# Maximum gap near the Fermi level and change in volume per atom of point defects in crystals that contain silicon

The maximum gap near the Fermi level and change in volume per atom of 8 point defects in crystals that contain silicon were calculated with r2SCAN in VASP and are listed below.

```
crystal     crystal structure                      defect  max. gap near the Fermi level (eV)  change in volume (%)
SiGe5N8                   I-4                     6.25% S                                1.83                 5.636
TiSiN2O                  P2_1                      25% Sc                                2.87                 2.604
Si3Ge3N8                   P3  Sn-doped, cell of 28 atoms                                3.61                 2.518
ZrSiGeSnO8                 Pm                     12.5% N                                1.67                 1.984
SnSiO4                   Cmmm                     12.5% N                                1.90                 1.829
Si5Ge7                   P3m1  Ga-doped, cell of 36 atoms                                0.38                 0.322
Si5GeSnC5                  R3   P-doped, cell of 24 atoms                                1.17                 0.089
Si3Sn                   P-4m2  Sb-doped, cell of 32 atoms                                0.28                −0.247
```

The change in volume per atom tends to be larger where the maximum gap near the Fermi level is larger. Counterexample: Sn-doped Si3Ge3N8 and SiGe5N8 with 6.25% S. Maximum gap near the Fermi level: 3.61 eV and 1.83 eV. Change in volume per atom: 2.518 % and 5.636 %. So Sn-doped Si3Ge3N8 has the larger maximum gap near the Fermi level and yet the smaller change in volume per atom.